The calculated band gaps of a set of crystals that contain selenium

Using LDA in GPAW with local orbitals, we calculated the band gaps of 20 crystals that contain selenium, and the results are collected in the table below. Each structure had first been relaxed with r2SCAN, a separate method from that used for the calculations themselves. The mean atomic mass needs no calculation of this kind, as it follows from the formula alone.

| crystal | structure | band gap (eV) | mean atomic mass (u) |
|---|---|---|---|
| Be2TeSe | P-4m2 | 3.102 | 56 |
| Mg2SeS | I-42d | 2.640 | 40 |
| Mg2SeS | P3m1 | 2.520 | 40 |
| Zn2SeS | P-4m2 | 1.420 | 60 |
| AlCuSeS | P-4 | 1.243 | 50 |
| ZnSe | wurtzite | 1.125 | 72 |
| ZnSe | zinc blende | 1.098 | 72 |
| BeCd5SeS5 | Cm | 0.969 | 68 |
| SnPbSeS | Amm2 | 0.535 | 109 |
| Ga2Se3 | Imm2 | 0.348 | 75 |
| Pb2SeS | P-4m2 | 0.325 | 131 |
| GaInSe3 | P6_3/mmc | 0.000 | 84 |
| AlAgHg2Se4 | I-42m | 0.000 | 106 |
| PbSeS | P4/mbm | 0.000 | 106 |
| ZnSe | NiAs type | 0.000 | 72 |
| HfTiSe4 | Cmmm | 0.000 | 90 |
| ZnSe | rock salt | 0.000 | 72 |
| Hg2SeS | Pmmn | 0.000 | 128 |
| GaAgHg2Se4 | I-42m | 0.000 | 112 |
| GaAgHg2Se2S2 | Fmm2 | 0.000 | 100 |

Where the band gap is larger, the mean atomic mass is usually lower. The comparison of SnPbSeS with ZnSe (NiAs type) goes against the trend. With 0.535 eV to 0.000 eV, SnPbSeS has the larger band gap, but with 109 u to 72 u, its mean atomic mass is the higher of the two.

Calculations of this type do not settle whether every crystal listed here can be made, and some of them are purely hypothetical.